This table collects calculated work function, maximum atomic spin moment and surface energy for 8 films that contain manganese, obtained with PBE as implemented in GPAW.

```
crystal,crystal structure,film,work function (eV),max. spin moment of an atom (μB),surface energy (J/m²)
MnAlInCu(110),P4mm,4.2 Å,4.261,3.28,0.99
Mn2ZnAl(110),P4/mmm,3.9 Å,4.300,3.35,1.73
MnZn2Cu(110),P4/mmm,3.8 Å,4.180,3.56,1.33
MnCo2Au(110),Pmm2,6.4 Å,4.523,3.78,1.90
MnNi2Ge(110),Heusler,4.1 Å,4.299,3.79,1.30
LiMnS2(11-20),R-3m,5.3 Å,4.605,3.84,0.59
MnAlAu2(110),Heusler,4.5 Å,4.536,4.04,0.93
MnCrTe2(110),P4/mmm,5.7 Å,4.193,4.11,0.23
```

Where the maximum atomic spin moment is larger, the surface energy is in most cases lower. This does not hold for MnCo2Au(110) and MnAlInCu(110). The maximum atomic spin moment of MnCo2Au(110) is larger (3.78 μB against 3.28 μB), while its surface energy is higher (1.90 J/m² against 0.99 J/m²). Averaged over the 3 crystals that contain aluminium, the maximum atomic spin moment is 3.56 μB, compared with 3.82 μB for the rest.